Computed volume per atom and density, crystals of space group Cmcm

Calculated volume per atom and density for 13 crystals of space group Cmcm are tabulated here. Method: PET-OMat-S, program: UPET 0.3.1. The mean atomic mass follows directly from the formula and is not a calculated value.

```
crystal	mean atomic mass (u)	volume per atom (Å³)	density (g/cm³)
Re3B	142.4	12.59	18.780
Cu2Pt	107.4	13.22	13.487
ScZnPt	101.8	17.50	9.661
Zr3ZnN	70.6	17.25	6.796
Fe2CoRh	68.4	12.60	9.010
Co6Rh	65.2	12.17	8.896
Fe3GeN	50.8	10.58	7.975
BiPO4	50.7	13.87	6.063
Fe3B	44.6	9.72	7.619
Na2WO4	42.0	16.05	4.344
YSc3InN5	40.9	12.55	5.408
MnB	32.9	8.32	6.562
TiFeO3	30.3	10.24	4.922
```

The density is highest for Re3B and lowest for Na2WO4, at 18.780 g/cm³ and 4.344 g/cm³. The mean atomic mass and the density tend to rise together, with some exceptions. Not every pair follows this. For Zr3ZnN the mean atomic mass is 70.6 u, for Co6Rh it is 65.2 u, yet the density of Zr3ZnN, at 6.796 g/cm³, is lower than the 8.896 g/cm³ of Co6Rh. The lower density of Zr3ZnN comes entirely from the room its atoms take up (17.25 Å³ each, against 12.17 Å³ for Co6Rh). Its atoms are heavier, which works the other way but not by enough. Crystals that contain oxygen, 3 in all, show a mean density of 5.110 g/cm³. For the others the mean is 9.419 g/cm³.